### Results for crystals that contain silver: transverse speed of sound, maximum zone-centre phonon frequency without LO shift and shear modulus

For 9 crystals that contain silver, the transverse speed of sound, maximum zone-centre phonon frequency without LO shift and shear modulus were computed with MACE 0.3.16 using MACE-MPA-0. The values are collected in the table below.

<table>
<tr><th>crystal</th><th>transverse speed of sound (km/s)</th><th>max. phonon at Γ, no LO shift (cm⁻¹)</th><th>shear modulus (GPa)</th></tr>
<tr><td>Na7AgB4O10 (P1)</td><td>2.684</td><td>1298.7</td><td>21.14</td></tr>
<tr><td>AlGa2Ag3O6 (C2/m)</td><td>2.994</td><td>619.9</td><td>59.62</td></tr>
<tr><td>BeAg2PbSe4 (I-4)</td><td>1.406</td><td>466.3</td><td>11.93</td></tr>
<tr><td>AlAgAs2P2 (C2)</td><td>1.894</td><td>299.3</td><td>15.93</td></tr>
<tr><td>FeCo2Ni4Ag (Pmm2)</td><td>3.010</td><td>248.5</td><td>81.15</td></tr>
<tr><td>CoAg (WC type)</td><td>2.240</td><td>188.6</td><td>47.20</td></tr>
<tr><td>VAg3 (Cu3Au type)</td><td>1.582</td><td>142.4</td><td>22.04</td></tr>
<tr><td>TlAgTe (P-6m2)</td><td>1.074</td><td>137.6</td><td>8.81</td></tr>
<tr><td>TaAg3 (Cu3Au type)</td><td>1.694</td><td>134.4</td><td>33.13</td></tr>
</table>

- The highest transverse speed of sound in the table, 3.010 km/s, belongs to FeCo2Ni4Ag, whereas TlAgTe has the lowest, 1.074 km/s.
- Crystals with a higher transverse speed of sound tend to have a higher shear modulus as well.
- The tendency is not without exceptions. Thus Na7AgB4O10 has a higher transverse speed of sound than TaAg3 (2.684 km/s against 1.694 km/s), yet its shear modulus is lower: 21.14 GPa compared with 33.13 GPa.

Whether every crystal listed here can actually be made is not something such calculations reveal, and some are known only on paper.